**Band gaps for crystals of two elements**

We calculated the band gaps of 18 crystals of two elements at the G0W0@PBEsol level with VASP. The values are listed in the table below. Prior to these calculations, the geometries were optimised with PBEsol. The mean atomic mass requires no calculation, being determined by the composition of each crystal.

| crystal | structure | mean atomic mass (u) | band gap (eV) |
|---|---|---|---|
| MgF2 | Pa-3 | 21 | 11.19 |
| SiO2 | I-42d | 20 | 9.00 |
| LiBr | wurtzite | 43 | 7.48 |
| SrBr2 | fluorite | 82 | 6.25 |
| LiI | rock salt | 67 | 5.99 |
| CsI | CsCl type | 130 | 5.92 |
| RbI | CsCl type | 106 | 5.49 |
| ZrO2 | P4_2/mnm | 41 | 5.26 |
| AlN | zinc blende | 20 | 4.83 |
| SrC2 | C2/c | 37 | 3.98 |
| BaO | NiAs type | 77 | 3.70 |
| K2Te | antifluorite | 69 | 3.64 |
| SiSe2 | P3_121 | 62 | 2.26 |
| ZnTe | zinc blende | 96 | 2.22 |
| Al4C3 | R-3m | 21 | 2.12 |
| ZnO | P4_2/mnm | 41 | 1.93 |
| Li3N | P6/mmm | 9 | 1.85 |
| ScN | P6_3/mmc | 29 | 1.70 |

Within this set, the band gap shows no systematic dependence on the mean atomic mass.